# Table of band gap, electron affinity and ionisation energy for films with (001) faces

We calculate the band gap, electron affinity and ionisation energy of 9 films with (001) faces with PBE in VASP, and the table below gives the results. We relax the crystal structures with r2SCAN before these calculations.

\begin{tabular}{lrrrrr}
\hline
crystal & crystal structure & film & band gap (eV) & electron affinity (eV) & ionisation energy (eV) \\
\hline
ZrHfO4(001) & P-42\_1m & 19.3 Å & 3.5 & 2.0 & 5.5 \\
YSc4N5(001) & I4/m & 9.1 Å & 0.2 & 3.2 & 3.4 \\
InI(001) & Cmcm & 7.0 Å & 1.9 & 3.4 & 5.3 \\
ZrO2(001) & P2\_1/c & 10.3 Å & 3.6 & 3.4 & 7.0 \\
HfO2(001) & Pbca & 10.1 Å & 3.7 & 3.5 & 7.2 \\
Si(001) & diamond & 8.2 Å, H-capped & 1.5 & 3.7 & 5.1 \\
SiO2(001) & rutile & 4.0 Å & 2.1 & 4.8 & 6.9 \\
LuVO4(001) & I4\_1/a & 8.2 Å & 2.6 & 4.8 & 7.4 \\
Sc2TaNbO8(001) & Immm & 10.3 Å & 2.0 & 4.9 & 7.0 \\
\hline
\end{tabular}

We see band gap and ionisation energy move together in most rows: a crystal with a larger band gap usually has a higher ionisation energy. The tendency does not hold for ZrHfO4(001) and Sc2TaNbO8(001). Although ZrHfO4(001) has the larger band gap of the two, 3.5 eV against 2.0 eV, its ionisation energy of 5.5 eV is lower than the 7.0 eV of Sc2TaNbO8(001). The comparison of ZrO2(001) with LuVO4(001) gives a further exception. Although ZrO2(001) has the larger band gap, with 3.6 eV against 2.6 eV, its ionisation energy (7.0 eV) is lower than the value for LuVO4(001) (7.4 eV). For the remaining crystals the mean ionisation energy is 4.6 eV, while for the 6 that contain oxygen it is 6.8 eV.